## Crystals with the zinc-blende structure and their band gaps

I ran RPBE calculations in GPAW 26.7.0 for 12 crystals with the zinc-blende structure. The table gives their band gaps. I took structures that had already been relaxed with PBE. Unlike the other columns, the mean atomic mass is fixed by the formula.

```
crystal  band gap (eV)  mean atomic mass (u)
GeSn               0.0                  95.7
ZnS                2.2                  48.7
HgSe               0.0                 139.8
AlSb               1.3                  74.4
BeS                4.1                  20.5
AlAs               1.6                  51.0
SiGe               0.7                  50.4
InAs               0.0                  94.9
AlN                3.3                  20.5
GaAs               0.3                  72.3
SiC                1.4                  20.0
HgTe               0.0                 164.1
```

The series AlAs 1.6 eV, GaAs 0.3 eV, InAs 0.0 eV changes only one element, down the periodic table. The band gap falls throughout. Crystals with a larger band gap mostly have a lower mean atomic mass. It is a tendency, not a strict rule. Against this, ZnS has a larger band gap than SiC (2.2 eV against 1.4 eV). Its mean atomic mass, 48.7 u, is higher than that of SiC, 20.0 u.